**Point defects in crystals that contain tungsten and their computed density of states near the Fermi level and defect formation energy**

Using the unnamed code with r2SCAN, the density of states near the Fermi level and defect formation energy were calculated for 8 point defects in crystals that contain tungsten, and the table below presents them side by side.

| crystal | crystal structure | defect | DOS within 0.4 eV of the Fermi level (states/eV per atom) | defect formation energy (eV) |
|---|---|---|---|---|
| WGe2 | I4/mmm | W vacancy, cell of 47 atoms | 0.2 | 1.2 |
| W4Si7Ge | Amm2 | W vacancy (next to 3 Ge and 7 Si), cell of 35 atoms | 0.1 | 2.7 |
| W5Mo2C7 | Cm | C vacancy (site 6 of 7), cell of 41 atoms | 0.2 | 2.4 |
| WMo8 | I4/mmm | W-on-Mo antisite (next to 8 Mo), cell of 27 atoms | 0.6 | 0.0 |
| TaWMoN3 | R3 | Ta-on-Mo antisite, cell of 24 atoms | 0.4 | -1.9 |
| Zr2W2C3 | R3m | C interstitial, cell of 29 atoms | 0.3 | 0.2 |
| Ta2W2Si7Ge | Cm | Si vacancy (site 4 of 7), cell of 35 atoms | 0.3 | 2.5 |
| WMoSi2Ge2 | Cmmm | W vacancy, cell of 35 atoms | 0.1 | 2.4 |

As a tendency, the crystals whose defect formation energy is higher show a lower density of states near the Fermi level, even if a few do not fit. The Si vacancy in Ta2W2Si7Ge and the W vacancy in WGe2 run against this tendency. The Si vacancy in Ta2W2Si7Ge has the higher defect formation energy (2.5 eV against 1.2 eV), while its density of states near the Fermi level of 0.3 states/eV per atom is higher than the 0.2 states/eV per atom of the W vacancy in WGe2. The W vacancy in W4Si7Ge stands out with a defect formation energy of 2.7 eV, the highest in the table, while the defect formation energy of the Ta-on-Mo antisite in TaWMoN3, at -1.9 eV, is the lowest. Among the crystals in the table, 3 contain silicon. Their mean defect formation energy is 2.5 eV, whereas the mean for the others is 0.4 eV.

Throughout, the defects carry no charge, and their energies assume that atoms are exchanged with the pure elements.